This table holds calculated density, mean nearest-neighbour distance and density of states near the Fermi level for 12 crystals of space group R3m. The calculations used PBE and were run in VASP 6.6.1. Mean atomic mass comes from the chemical formula, not from the calculations.

| crystal | density (g/cm³) | mean nearest-neighbour distance (Å) | mean atomic mass (u) | DOS within 0.2 eV of the Fermi level (states/eV per atom) |
|---|---|---|---|---|
| WMoC | 12.956 | 2.12 | 97 | 0.498 |
| TaNb2VN4 | 9.524 | 2.16 | 59 | 0.609 |
| HfMoC2 | 8.684 | 2.03 | 75 | 0.550 |
| LuYBiAs | 8.361 | 2.95 | 137 | 0.181 |
| Hg2AsF | 7.675 | 2.55 | 124 | 0.237 |
| Hg2PF | 7.512 | 2.50 | 113 | 0.219 |
| CuHgTeS | 6.838 | 2.46 | 106 | 0.614 |
| Hg2PBr | 6.686 | 2.60 | 128 | 0.122 |
| InBBiAs | 6.681 | 2.32 | 102 | 0.081 |
| SiGePbC | 6.476 | 2.13 | 80 | 0.094 |
| Hg2PCl | 6.435 | 2.58 | 117 | 0.151 |
| Si2Ge5Sn | 4.588 | 2.48 | 67 | 0.052 |

The density of states near the Fermi level ranges from 0.052 states/eV per atom for Si2Ge5Sn to 0.614 states/eV per atom for CuHgTeS. In most cases, the crystal with the higher density of states near the Fermi level also has the higher density. Compare CuHgTeS with WMoC. The density of states near the Fermi level is 0.614 states/eV per atom for CuHgTeS and 0.498 states/eV per atom for WMoC. The density is 6.838 g/cm³ for CuHgTeS and 12.956 g/cm³ for WMoC, so CuHgTeS has the lower density despite its higher density of states near the Fermi level. Consider Hg2PF 0.219 states/eV per atom, Hg2PCl 0.151 states/eV per atom, Hg2PBr 0.122 states/eV per atom. Only one element differs, moving down a group, and the density of states near the Fermi level falls throughout.